### Calculated surface energy, work function and mean nearest-neighbour distance of films that contain gold

The following table contains the surface energy, work function and mean nearest-neighbour distance of 9 films that contain gold. None of the values are measured. They were obtained from calculations with PBE in VASP.

```
crystal         crystal structure    film  surface energy (J/m²)  work function (eV)  mean nearest-neighbour distance (Å)
CrAuS2(11-20)                R-3m   5.3 Å                    0.7                 5.1                               2.3092
Ag2Au(10-11)            CdI2 type   7.2 Å                    0.7                 4.8                               2.9059
Ag3Au(0001)              P6_3/mmc   7.2 Å                    0.7                 4.6                               2.9215
GaAu(100)                    Pnma   6.2 Å                    0.7                 4.3                               2.6437
NiAuSn2(11-20)              P-3m1   6.3 Å                    0.8                 4.3                               2.6055
AlAu(010)                  P2_1/m   7.0 Å                    1.0                 4.2                               2.5433
LuInAu2(110)              Heusler   4.9 Å                    0.8                 4.1                               2.9248
Hf2Au(001)                 I4/mmm  17.6 Å                    2.7                 4.0                               2.9632
Mg3Au(0001)              P6_3/mmc   8.6 Å                    0.8                 3.2                               2.7825
```

In general, the surface energy is lower where the work function is larger, with some exceptions. The comparison of AlAu(010) with Mg3Au(0001) runs against this pattern. Although AlAu(010) has a larger work function (4.2 eV versus 3.2 eV), its surface energy of 1.0 J/m² is higher than that of Mg3Au(0001) (0.8 J/m²). Among the crystals in the table, CrAuS2(11-20) has the largest work function, at 5.1 eV, and Mg3Au(0001) the smallest, at 3.2 eV.